## Summary of mean nearest-neighbour distance and formation energy for crystals of space group Pmm2 that contain arsenic

This memo covers 6 crystals of space group Pmm2 that contain arsenic. Their mean nearest-neighbour distance and formation energy were calculated with VASP using r2SCAN, and the results are tabulated below.

| crystal | mean nearest-neighbour distance (Å) | formation energy (eV/atom) |
|---|---|---|
| NbCd2SbAs4 | 2.5658 | -0.053 |
| VCd2SbAs4 | 2.5017 | -0.040 |
| TaCd2SbAs4 | 2.5621 | -0.025 |
| AlGaIn2Sb2As2 | 2.5868 | -0.310 |
| LaYRh2As2 | 2.6569 | -1.258 |
| Ga2In2Sb3As | 2.6560 | -0.246 |

On the whole, crystals with a higher formation energy have a smaller mean nearest-neighbour distance. Compare TaCd2SbAs4 with VCd2SbAs4: formation energy -0.025 eV/atom against -0.040 eV/atom, mean nearest-neighbour distance 2.5621 Å against 2.5017 Å. Here the higher formation energy comes with a larger mean nearest-neighbour distance, contrary to the tendency.